Computed mean nearest-neighbour distance, lattice parameter c and density for crystals of the WC type

Calculations with PET-MAD-S 1.6, performed in UPET, provide the mean nearest-neighbour distance, lattice parameter c and density of the 11 crystals of the WC type shown below. No calculation is involved in the mean atomic mass, which is obtained from the formula of each crystal.

```
crystal  mean nearest-neighbour distance (Å)  mean atomic mass (u)  c (Å)  density (g/cm³)
VN                                     2.058                  32.5   2.64              6.3
VC                                     2.098                  31.5   2.70              5.8
TaC                                    2.270                  96.5   2.85             13.9
NbC                                    2.275                  52.5   2.84              7.5
TiS                                    2.483                  40.0   3.25              4.5
TiRu                                   2.594                  74.5   3.87              8.2
TiSe                                   2.603                  63.4   3.40              6.1
TiNi                                   2.609                  53.3   4.17              6.6
NbAs                                   2.630                  83.9   3.51              8.0
GaAg                                   2.841                  88.8   4.54              8.6
ZrTi                                   3.043                  69.5   4.91              5.6
```

Values of the density extend from 13.9 g/cm³ in the case of TaC to 4.5 g/cm³ in the case of TiS. As a rule, though with some exceptions, the mean atomic mass is higher for crystals whose density is higher. Against this tendency, the mean atomic mass of VN is lower than that of ZrTi, 32.5 u as opposed to 69.5 u, even though VN has the higher density of the two (6.3 g/cm³ as opposed to 5.6 g/cm³). Despite heavier atoms, ZrTi is less dense than VN. Its volume per atom of 20.65 Å³, compared with 8.54 Å³ for VN, accounts for this, since density is mean atomic mass over volume per atom. Separating the 3 crystals that contain carbon from the rest gives mean density values of 9.1 g/cm³ and 6.7 g/cm³ respectively.